Calculated values of density, formation energy and volume per atom for crystals of four elements

The density, formation energy and volume per atom shown in the table for 10 crystals of four elements are not measured but computed, using LDA as implemented in SIESTA. The mean atomic mass given in the table is not a result of the calculations but follows directly from the chemical formula.

| crystal | structure | density (g/cm³) | formation energy (eV/atom) | volume per atom (Å³) | mean atomic mass (u) |
|---|---|---|---|---|---|
| BiSbTeSe2 | P2/m | 7.1 | −0.263 | 28.79 | 123.3 |
| In4CoAg6Au | Cm | 11.0 | 0.011 | 17.20 | 113.5 |
| LiInAuSn | F-43m | 9.4 | −0.231 | 19.33 | 109.4 |
| NbMoTeSe3 | P3m1 | 7.2 | −0.671 | 21.37 | 92.2 |
| Cu2AgPSe4 | I-42m | 5.7 | −0.020 | 21.27 | 72.7 |
| AlIn3AsP3 | Pmmm | 5.6 | −0.092 | 19.82 | 67.4 |
| Ir2RuWO8 | Cmm2 | 10.5 | −1.616 | 10.48 | 66.4 |
| NbPtMo2S8 | P-6m2 | 5.9 | −0.984 | 17.27 | 61.4 |
| Cs2RbTaO8 | I-42m | 5.5 | −1.849 | 16.66 | 55.0 |
| RbMgHBr2 | Pmmm | 3.9 | −1.502 | 23.11 | 54.1 |

In4CoAg6Au stands out with a density of 11.0 g/cm³, the highest in the table, while the density of RbMgHBr2, at 3.9 g/cm³, is the lowest. On the whole, the density and the mean atomic mass rise together: where the density is higher, the mean atomic mass is mostly higher too, with some exceptions.

A counterexample is provided by Ir2RuWO8, whose density of 10.5 g/cm³ is higher than the 7.1 g/cm³ of BiSbTeSe2, while its mean atomic mass (66.4 u) is nevertheless lower than the 123.3 u of BiSbTeSe2. Comparing BiSbTeSe2 with Ir2RuWO8, we find that BiSbTeSe2 is less dense even though its atoms are heavier on average. Its atoms simply take up more room, at 28.79 Å³ against 10.48 Å³, and since density is the mean atomic mass over the volume per atom, this difference in volume outweighs the difference in mass. NbPtMo2S8 and AlIn3AsP3 also do not follow the pattern, since NbPtMo2S8 has the higher density of the two, 5.9 g/cm³ to 5.6 g/cm³, while its mean atomic mass of 61.4 u is lower than the 67.4 u of AlIn3AsP3. The heavier atoms of AlIn3AsP3 would on their own raise its density, yet AlIn3AsP3 is still less dense than NbPtMo2S8. This follows entirely from the space its atoms occupy: the volume per atom is 19.82 Å³, while that of NbPtMo2S8 is 17.27 Å³. As density equals the mean atomic mass divided by the volume per atom, the greater volume outweighs the greater mass. A mean density of 8.7 g/cm³ is found for the 3 crystals that contain indium, against 6.5 g/cm³ for all the rest.

A calculation of this sort does not establish that a crystal can be made, and some of the crystals considered here exist only on paper.